### The minimum optical phonon frequency and Young's modulus of crystals of space group Cm that contain carbon

None of the numbers below were measured. The minimum optical phonon frequency and Young's modulus of these 13 crystals of space group Cm that contain carbon were calculated with GFN1-xTB in tblite 0.8.0.

| crystal | min. optical phonon at Γ (cm⁻¹) | Young's modulus (GPa) |
|---|---|---|
| TaSi4C5 | 55 | 221.93 |
| Ti5WC3 | 129 | 222.91 |
| Si5Ge4PbC2 | 61 | 114.88 |
| Si3Ge2SnC2 | 74 | 143.79 |
| TaSi3Ge3C | 53 | 56.74 |
| Si3Ge3SnC | 61 | 106.75 |
| Si3SnC4 | 134 | 287.12 |
| Ti3VC2N2 | 188 | 314.67 |
| NbSi3Ge2C2 | 72 | 101.24 |
| Si5Ge5PbC | 51 | 100.83 |
| Si4PbC5 | 114 | 289.33 |
| Si3PbC4 | 117 | 264.55 |
| HfTaSi8C10 | 87 | 227.37 |

The minimum optical phonon frequency generally follows the Young's modulus. Crystals with a higher Young's modulus mostly show a higher minimum optical phonon frequency, even if not all of them do. TaSi4C5 and NbSi3Ge2C2 go against this trend. TaSi4C5 has the higher Young's modulus (221.93 GPa against 101.24 GPa), yet its minimum optical phonon frequency is lower, at 55 cm⁻¹ against 72 cm⁻¹. A further case involves Si4PbC5 and Ti5WC3: although Si4PbC5 has the higher Young's modulus, 289.33 GPa to the 222.91 GPa of Ti5WC3, the minimum optical phonon frequency of Si4PbC5 is lower, 114 cm⁻¹ against 129 cm⁻¹. No crystal in the table exceeds the minimum optical phonon frequency of Ti3VC2N2, at 188 cm⁻¹, and none falls below that of Si5Ge5PbC, at 51 cm⁻¹. With 221.93 GPa and 222.91 GPa, TaSi4C5 and Ti5WC3 are almost twins in Young's modulus. Their minimum optical phonon frequency is another matter: 55 cm⁻¹ for TaSi4C5, 129 cm⁻¹ for Ti5WC3.